Calculated density, band gap and volume per atom for crystals that contain carbon

The table lists density, band gap and volume per atom for 12 crystals that contain carbon, calculated with PBE+D3 in SIESTA.

| crystal | structure | density (g/cm³) | band gap (eV) | volume per atom (Å³) |
|---|---|---|---|---|
| SnC | zinc blende | 6.5 | 0.8 | 16.64 |
| Li4Se6CO | P31m | 4.0 | 0.0 | 18.40 |
| Mg4CBr4 | I4/mmm | 4.0 | 1.0 | 19.92 |
| CaCdC2O6 | R-3 | 3.7 | 3.5 | 12.09 |
| SrMg2CO | P3m1 | 3.5 | 0.0 | 15.71 |
| CO2 | P4_12_12 | 3.2 | 6.4 | 7.63 |
| CaCO3 | R-3c | 2.7 | 5.0 | 12.45 |
| Na2CO3 | C2/m | 2.5 | 4.1 | 11.57 |
| Li4CS6O | P31m | 2.2 | 0.0 | 15.42 |
| LiBC | P6_3/mmc | 2.2 | 0.9 | 7.59 |
| CuH4C5SN3 | P2_1 | 2.1 | 1.3 | 11.53 |
| LiC | Immm | 1.4 | 3.1 | 11.57 |

At 19.92 Å³, the volume per atom of Mg4CBr4 is the largest volume per atom in the table. At 7.59 Å³, that of LiBC is the smallest volume per atom. Volume per atom and density tend to rise together. Compared with CO2, Li4CS6O has the larger volume per atom (15.42 Å³ against 7.63 Å³), yet its density of 2.2 g/cm³ is lower than the 3.2 g/cm³ of CO2. The relation used is density = mean atomic mass / volume per atom. In u and Å³, a factor of 1.6605 converts the result to g/cm³.